Calculated electron affinity and ionisation energy for films with (010) faces

We ran PBE calculations in SIESTA for 9 films with (010) faces. The table gives the resulting electron affinity and ionisation energy for each of them. Before these calculations, all structures were relaxed with PBEsol.

| crystal | crystal structure | film | electron affinity (eV) | ionisation energy (eV) |
|---|---|---|---|---|
| TiVO4(010) | Pc | 9.1 Å | 5.3 | 5.30 |
| PdPtSe4(010) | P2_1/c | 8.9 Å | 4.4 | 4.73 |
| Si2P2S(010) | Cmc2_1 | 9.4 Å | 4.2 | 5.41 |
| Ga2Se3(010) | Cc | 11.7 Å | 3.9 | 5.28 |
| Pb6SeS5(010) | C2/m | 18.9 Å | 3.9 | 3.99 |
| ZrP2(010) | Pnma | 5.2 Å | 3.9 | 3.91 |
| Li2TaNbO6(010) | Amm2 | 6.6 Å | 3.7 | 7.61 |
| Pb2TeSe(010) | Pmc2_1 | 22.6 Å | 3.3 | 3.44 |
| HfGeO4(010) | P2_1/m | 3.9 Å | 2.7 | 7.37 |

Knowing the ionisation energy of a crystal here does not tell you much about its electron affinity. Although TiVO4(010) and Ga2Se3(010) are close in ionisation energy, at 5.30 eV and 5.28 eV, their electron affinity is quite different (5.3 eV and 3.9 eV). TiVO4(010) has the largest electron affinity of all entries (5.3 eV), while HfGeO4(010) has the smallest (2.7 eV).